### Computed values for crystals of four elements: Debye temperature, minimum optical phonon frequency, mean nearest-neighbour distance and elastic constant C13

Below are the Debye temperature, minimum optical phonon frequency, mean nearest-neighbour distance and elastic constant C13 of 12 crystals of four elements. All values come from calculations with PET-OMAD-S in UPET.

```
crystal,elastic Debye temperature (K),min. optical phonon at Γ (cm⁻¹),mean nearest-neighbour distance (Å),C13 (GPa)
ScAlGaN3 (I4mm),824,145,2.0287,158
V3Al2WC2 (P3m1),585,85,2.1932,112
Nb4AlRuC2 (P-3m1),479,33,2.3245,128
TiNiRuSi2 (I-4m2),433,131,2.3976,133
Na2LiInP2 (P-4m2),339,94,2.7077,20
SrAlSnH (P3m1),299,109,2.1893,24
Ga2InSbAs2 (I-4m2),252,55,2.5396,42
LiGaSnS4 (I-4),241,94,2.3228,26
MgZn2TeSe2 (P3m1),226,38,2.4852,33
SnPb2SeS2 (I4/mmm),204,30,2.9242,12
BeCd3TeSe3 (P3m1),201,28,2.5030,36
Cs2YAgI6 (P4/mmm),112,14,3.1320,7
```

On the whole, the Debye temperature and the elastic constant C13 rise together: where the Debye temperature is higher, the elastic constant C13 is mostly higher too. Not every pair follows the tendency. Na2LiInP2 has the higher Debye temperature (339 K, compared with 201 K for BeCd3TeSe3), yet its elastic constant C13 is lower (20 GPa, compared with 36 GPa). Another case is V3Al2WC2 against TiNiRuSi2. With 585 K, V3Al2WC2 has a higher Debye temperature than TiNiRuSi2, which has 433 K. Even so, the elastic constant C13 of V3Al2WC2, 112 GPa, is lower than that of TiNiRuSi2, 133 GPa. If we take only the 4 crystals that contain aluminium, the mean Debye temperature is 547 K. The crystals outside this group give a mean of 251 K.